The table covers 12 crystals that contain aluminium. Their mean nearest-neighbour distance, density and formation energy were obtained from calculations with PBEsol in VASP 6.6.1. Unlike the other columns, the mean atomic mass does not come from the calculations but from the formula.

| crystal | structure | mean nearest-neighbour distance (Å) | density (g/cm³) | formation energy (eV/atom) | mean atomic mass (u) |
|---|---|---|---|---|---|
| Cr2Al2C3 | C2/m | 1.96 | 4.49 | 0.100 | 28 |
| Al2GaInSbAs3 | P2_1 | 2.51 | 4.75 | -0.258 | 73 |
| Al3CoCu2 | P4/mmm | 2.50 | 5.99 | -0.356 | 44 |
| TaAlNiRu | P4mm | 2.57 | 11.09 | -0.451 | 92 |
| Al7CuRu8 | I4/mmm | 2.56 | 8.41 | -0.493 | 66 |
| Sc2AlSb3 | P-6m2 | 2.89 | 5.44 | -0.535 | 80 |
| ScAlBN3 | P-3m1 | 1.77 | 3.39 | -0.723 | 21 |
| Al4CoPtRu2 | P4/mmm | 2.54 | 9.03 | -0.758 | 71 |
| Al3Ga3PN5 | P1 | 1.94 | 4.44 | -0.823 | 33 |
| YAlGa2N4 | P-42m | 1.97 | 5.12 | -0.923 | 39 |
| YSc4AlIn2N8 | C2/m | 2.22 | 5.68 | -1.309 | 40 |
| Sc3Al3Ga2N8 | Pm | 1.93 | 4.06 | -1.326 | 29 |

The mean atomic mass follows the mean nearest-neighbour distance in most cases: a larger mean nearest-neighbour distance, a higher mean atomic mass. Al7CuRu8 has a larger mean nearest-neighbour distance than Al2GaInSbAs3, 2.56 Å against 2.51 Å, but a lower mean atomic mass, 66 u against 73 u. This runs against the trend. In the table, ScAlBN3 has the smallest mean nearest-neighbour distance, 1.77 Å, and Sc2AlSb3 the largest, 2.89 Å.